Using the unnamed code with r2SCAN, maximum gap near the Fermi level and change in volume per atom were calculated for 12 point defects in crystals that contain sulfur. The table gives the results.

```
crystal      crystal structure                      defect  max. gap near the Fermi level (eV)  change in volume (%)
BaAl2Se2S2                Cccm   O-doped, cell of 28 atoms                                3.75                  −2.2
Pb7Te2S5                  C2/m  Cu-doped, cell of 28 atoms                                0.81                  −1.4
In2S3                     R-3c  Ti-doped, cell of 40 atoms                                1.25                  −0.9
RuS2                      Pnnm  Mn-doped, cell of 24 atoms                                0.62                  −0.8
Zn3Cd2Te2S3                R3m  Cl-doped, cell of 40 atoms                                0.76                   0.0
ZnAlPS                     R3m  Ga-doped, cell of 64 atoms                                2.32                   0.1
Mg3Zn3SeS5                P3m1  Au-doped, cell of 36 atoms                                1.75                   0.6
MgS                  rock salt                     3.7% As                                2.57                   0.8
InS                       Pnnm                    6.25% Te                                1.16                   0.9
HgS                zinc blende                    6.25% Pb                                0.45                   1.9
AlIn3S6                     R3  Sn-doped, cell of 40 atoms                                0.95                   2.5
Ga2Ag2TeS3                  C2  Pb-doped, cell of 32 atoms                                0.81                   3.0
```

Plotted against each other, maximum gap near the Fermi level and change in volume per atom show no clear pattern for these crystals.